The volume per atom and density of crystals that contain sodium

Calculations with LAK in VASP have given us the volume per atom and density of 7 crystals that contain sodium, which are set out in the table below.

| crystal | structure | volume per atom (Å³) | density (g/cm³) |
|---|---|---|---|
| Na2Se | antifluorite | 25.30 | 2.734 |
| NaMgAs | P4/nmm | 23.11 | 2.928 |
| NaZnAs | half-Heusler | 20.97 | 4.310 |
| NaAlPt3 | P6/mmm | 17.88 | 11.796 |
| NaIO4 | I4_1/a | 13.78 | 4.296 |
| NaSrTa2O6 | Cmmm | 12.88 | 7.328 |
| Na2AsPH8O10 | Pm | 9.73 | 2.482 |

As far as this table shows, the density and the volume per atom vary independently of each other. Density follows directly from two quantities, the mean atomic mass and the volume per atom, as the first divided by the second. When the mass is given in u and the volume in Å³, a factor of 1.6605 converts the result to g/cm³. The volume per atom of NaZnAs and of NaIO4 differs clearly (20.97 Å³ and 13.78 Å³) even though their density is nearly identical (4.310 g/cm³ and 4.296 g/cm³).